# The maximum zone-centre phonon frequency without LO shift and formation energy of crystals that contain carbon from calculation

Table 1 lists the maximum zone-centre phonon frequency without LO shift and formation energy of 10 crystals that contain carbon. I calculated all values with MACE-MPA-0 in MACE 0.3.16.

```
crystal            max. phonon at Γ, no LO shift (cm⁻¹)  formation energy (eV/atom)
NbSiSnC (P3m1)                                   738.15                      0.4058
GaCuC2O6 (R-3)                                  1329.71                     −1.3887
TiMoC2 (P4/mmm)                                  510.97                     −0.4363
Ga2InC2 (I4/mmm)                                 397.25                      0.8694
HfNb3WC5 (R3m)                                   663.38                     −0.5015
HfCr2CN2 (I4/mmm)                                522.16                     −0.5572
Hf2Ti2CN3 (Pmm2)                                 571.05                     −1.6041
LaB5C (P4mm)                                    1289.07                     −0.4864
WSiC2 (R3m)                                      699.06                      0.1855
HfCrCN (P4/mmm)                                  593.69                     −0.8088
```

At 0.8694 eV/atom, the formation energy of Ga2InC2 is the highest in the table. The lowest formation energy, −1.6041 eV/atom, belongs to Hf2Ti2CN3. Knowing the maximum zone-centre phonon frequency without LO shift of a crystal here gives no clear indication of its formation energy. Splitting the table, the 3 crystals that contain nitrogen average −0.9900 eV/atom in formation energy, while the others average −0.1932 eV/atom.